Table contents: electron affinity and ionisation energy of 11 sheets that contain tungsten, from LDA calculations performed with GPAW. Geometries were taken from a preceding PBE+D3(BJ) relaxation.

| crystal | form | electron affinity (eV) | ionisation energy (eV) |
|---|---|---|---|
| WMoO4 | 2 layers | 5.76 | 6.696 |
| WMo2S6 | single layer | 4.33 | 6.136 |
| W3MoS8 | single layer | 4.19 | 6.004 |
| W2SeS3 | single layer | 3.92 | 5.762 |
| WMoSe2S2 | single layer | 4.00 | 5.719 |
| W2Se3S | 2 layers | 4.24 | 5.500 |
| WMoTeSe3 | 2 layers | 4.33 | 5.473 |
| WSeS | 4 layers | 4.65 | 5.402 |
| WS2 | 4 layers | 4.36 | 5.350 |
| Au2WS4 | 3 layers | 4.55 | 5.291 |
| WMoSe4 | 4 layers | 4.30 | 5.144 |

- Electron affinity and ionisation energy show no systematic correlation here.
- WMoO4 has the highest ionisation energy in the table (6.696 eV), and WMoSe4 has the lowest ionisation energy (5.144 eV).
- The ionisation energy averages 5.862 eV over the 6 entries that contain molybdenum and 5.461 eV over all other entries.